Listed below are the mean nearest-neighbour distance and density of 13 crystals of space group P3m1. All values were calculated with MACE-MPA-0 in MACE.

| crystal | mean nearest-neighbour distance (Å) | density (g/cm³) |
|---|---|---|
| TaWMo | 2.76 | 15.39 |
| YGaSb2 | 2.78 | 4.71 |
| Mg3AsP | 2.64 | 2.86 |
| MgZnTeSe | 2.58 | 4.30 |
| CdPbS2 | 2.65 | 5.18 |
| ZrHf2MoN4 | 2.25 | 10.56 |
| In2BAs3 | 2.40 | 5.25 |
| SiSnPb4 | 2.84 | 7.34 |
| ZnHg2SeS2 | 2.52 | 6.50 |
| HfSiSnC | 2.25 | 7.72 |
| Si4Ge7Sn5 | 2.51 | 4.85 |
| Zn7CdS8 | 2.37 | 4.09 |
| YSc3Ga2N6 | 2.23 | 5.41 |

Of all entries, TaWMo has the highest density and Mg3AsP the lowest density, with 15.39 g/cm³ and 2.86 g/cm³. Across the table, the density gives no clear indication of the mean nearest-neighbour distance.